## Calculated band gap and electron affinity of films that contain indium

This brief records the band gap and electron affinity calculated for 10 films that contain indium. All values came from LDA calculations run in GPAW 26.7.0. The crystal structures had been relaxed with PBE before these calculations.

\begin{tabular}{lrrrr}
\hline
crystal & crystal structure & film & band gap (eV) & electron affinity (eV) \\
\hline
NaInF4(11-20) & R-3m & 3.9 Å & 4.65 & 4.17 \\
GaInAsP(11-20) & R3m & 4.1 Å & 1.68 & 3.78 \\
AlInP2(11-20) & R3m & 8.1 Å & 1.45 & 4.19 \\
AlGaIn2P4(11-20) & P3m1 & 10.1 Å & 1.44 & 4.08 \\
GaInP2(11-20) & R3m & 8.1 Å & 1.30 & 4.21 \\
AlIn2AsP2(11-20) & P3m1 & 8.3 Å & 1.27 & 4.22 \\
In2AsP(11-20) & R3m & 8.6 Å & 0.96 & 4.23 \\
GaInN2(010) & Pmc2\_1 & 5.9 Å & 0.88 & 4.64 \\
InTe(101) & I4/mcm & 11.1 Å & 0.41 & 4.36 \\
GaInAsN(11-20) & – & 7 Å, As at the surface & 0.22 & 4.53 \\
\hline
\end{tabular}

Crystals with a larger electron affinity mostly had a smaller band gap. An exception appeared between NaInF4(11-20) and GaInAsP(11-20). The electron affinity was 4.17 eV for NaInF4(11-20) and 3.78 eV for GaInAsP(11-20), but the band gap was 4.65 eV and 1.68 eV, so the band gap of NaInF4(11-20) was larger. The mean electron affinity was 4.12 eV for the 6 crystals that contain phosphorus and 4.42 eV for all other entries.